## Crystals of space group Pn-3m, with computed elastic constant C11 and lattice parameter a

The following values of elastic constant C11 and lattice parameter a were computed for 10 crystals of space group Pn-3m. All calculations were performed with MACE-MPA-0 in MACE.

| crystal | C11 (GPa) | a (Å) |
|---|---|---|
| Cu2O | 130.9 | 4.29 |
| Ag2O | 65.1 | 4.83 |
| Na2O | 21.0 | 5.02 |
| In2O | 40.2 | 5.11 |
| Ni2Si3Ge | 199.4 | 5.53 |
| Ru2Si3Ge | 128.4 | 5.74 |
| Pd2Si3Ge | 146.9 | 5.90 |
| K3LiO2 | 69.9 | 6.24 |
| Hg3P2 | 66.0 | 6.35 |
| Rb3LiO2 | 64.9 | 6.60 |

The elastic constant C11 and the lattice parameter a appear to vary independently of each other in this set. The crystals Ag2O and Rb3LiO2 have nearly the same elastic constant C11 (65.1 GPa and 64.9 GPa), yet their values of lattice parameter a differ clearly: 4.83 Å against 6.60 Å.